# Calculated band gap, ionisation energy and electron affinity for films with (001) faces

This table holds calculated values of the band gap, ionisation energy and electron affinity for 9 films with (001) faces. The calculations were done in SIESTA 5.4.2 at the WC level. The crystal structures used here had been relaxed beforehand with PBE.

```
crystal,crystal structure,film,band gap (eV),ionisation energy (eV),electron affinity (eV)
TiO2(001),Pnma,13.6 Å,2.37,6.3,3.891
Na4SnS4(001),P-42_1c,14.0 Å,2.02,5.7,3.698
ZnSnO3(001),C2/m,15.3 Å,1.56,7.6,6.018
K2Au2GeSe4(001),Fddd,11.8 Å,1.50,4.7,3.244
Mg2ZnO3(001),Immm,9.1 Å,1.46,4.2,2.749
In2WO6(001),P4_2/mnm,19.3 Å,1.15,4.6,3.482
CrO2(001),P4_2/mnm,5.8 Å,0.60,6.3,5.702
SrCuO2(001),Cmcm,4.0 Å,0.35,4.0,3.657
YN(001),rock salt,9.8 Å,0.19,2.9,2.731
```

Crystals with a higher ionisation energy mostly have a larger band gap as well, although this is a tendency rather than a strict rule. Compare CrO2(001) with K2Au2GeSe4(001). Although the ionisation energy of CrO2(001) (6.3 eV) is higher than that of K2Au2GeSe4(001) (4.7 eV), the band gap of CrO2(001) (0.60 eV) is smaller than that of K2Au2GeSe4(001) (1.50 eV). Among these crystals, TiO2(001) has the largest band gap, at 2.37 eV, and YN(001) the smallest band gap, at 0.19 eV.